The table below lists the minimum direct gap, ionisation energy, mean nearest-neighbour distance and electron affinity of 19 films with (11-20) faces, all calculated with PBEsol in VASP.

```
crystal,crystal structure,film,minimum direct gap (eV),ionisation energy (eV),mean nearest-neighbour distance (Å),electron affinity (eV)
ScBN2(11-20),P3m1,6.1 Å,1.21,2.758,1.61,1.55
CsK3Tl2Br6(11-20),–,"7 Å, Tl at the surface",3.42,5.689,3.18,2.32
ScInO3(11-20),P6_3/mmc,3.4 Å,2.49,5.926,2.00,3.44
Pb3SeS2(11-20),P-3m1,8.4 Å,1.25,4.620,2.75,3.44
ZnS(11-20),R3m,5.7 Å,2.67,6.121,2.26,3.46
Al3Ga2Sb2As3(11-20),R3m,4.2 Å,1.61,5.295,2.47,3.80
GaInAsP(11-20),–,"8 Å, As at the surface",1.44,5.230,2.42,3.82
Al5As2P3(11-20),R3m,3.9 Å,2.16,5.871,2.33,3.83
Cd5Te4Se(11-20),R3m,6.8 Å,1.46,5.322,2.72,3.87
Al2SbP(11-20),P3m1,4.1 Å,1.78,5.518,2.39,3.87
Al2SbAs(11-20),P3m1,8.4 Å,1.29,5.175,2.49,3.90
Li2Ga2SeS3(11-20),–,"8 Å, Se at the surface",1.94,5.996,2.26,4.06
TaSiC2(11-20),P3m1,6.4 Å,0.25,4.233,1.89,4.09
AlGa4Sb2As3(11-20),R3m,8.3 Å,1.08,4.846,2.50,4.10
GaAlSb2(11-20),R3m,13.0 Å,0.81,4.664,2.65,4.15
Al3SbAs2(11-20),P3m1,8.3 Å,1.09,5.130,2.48,4.32
InAgO2(11-20),R-3m,4.9 Å,0.66,5.149,2.04,4.49
Ga2AsN(11-20),R3m,5.4 Å,0.52,4.945,2.04,4.60
La2ZnNiO6(11-20),R-3,11.0 Å,0.52,6.104,1.97,5.58
```

Between ScBN2(11-20), at 2.758 eV, and ZnS(11-20), at 6.121 eV, lie the ionisation energies of all the other crystals. Where the ionisation energy is higher, the minimum direct gap tends to be larger too. Compare La2ZnNiO6(11-20) with GaInAsP(11-20). The ionisation energy is higher for La2ZnNiO6(11-20), 6.104 eV against 5.230 eV, and still the minimum direct gap of La2ZnNiO6(11-20) is smaller: 0.52 eV against 1.44 eV. The ionisation energy barely separates ZnS(11-20) (6.121 eV) from La2ZnNiO6(11-20) (6.104 eV). The minimum direct gap does, with 2.67 eV against 0.52 eV.